Table of formation energy, band gap on the k-point mesh and maximum atomic spin moment for crystals that contain oxygen

For 12 crystals that contain oxygen, the formation energy, band gap on the k-point mesh and maximum atomic spin moment were calculated with PBE+U in VASP. The results follow. Zero stands for any gap under 0.1 eV.

```
crystal,structure,formation energy (eV/atom),gap on the k-point mesh (eV),max. spin moment of an atom (μB)
Ba3MgV2O9,P-3m1,-2.925,1.5,0.00
LiAlNi2O4,P4/nmm,-1.780,0.6,1.75
Ga4Ni3B3O15,P1,-1.885,0.0,1.82
Li2V3BiO8,C2/c,-2.302,1.2,1.86
LiV8GaO16,P-1,-2.369,1.3,1.88
VAuO2,Ama2,-1.701,0.8,1.90
La2Ti3CoO10,I-4m2,-3.379,1.9,2.75
KBaCrO3,Cmce,-2.273,0.9,2.97
CrWO4,Cmmm,-2.270,1.6,2.99
VTlCu6O8,Imm2,-0.720,0.0,3.31
Ga2FeP3O12,C2,-2.500,2.9,4.30
VMnSb2O6,C2/c,-1.968,1.1,4.59
```

The formation energy and the band gap on the k-point mesh broadly move in opposite directions across the table. The trend does not hold for VAuO2 against Ga4Ni3B3O15. Although VAuO2 has a higher formation energy, -1.701 eV/atom compared with -1.885 eV/atom, its band gap on the k-point mesh of 0.8 eV is larger than the 0.0 eV of Ga4Ni3B3O15. The highest formation energy in the table belongs to VTlCu6O8 (-0.720 eV/atom), the lowest to La2Ti3CoO10 (-3.379 eV/atom). It should be kept in mind that such calculations do not establish whether these crystals can all be made. Some exist only on paper.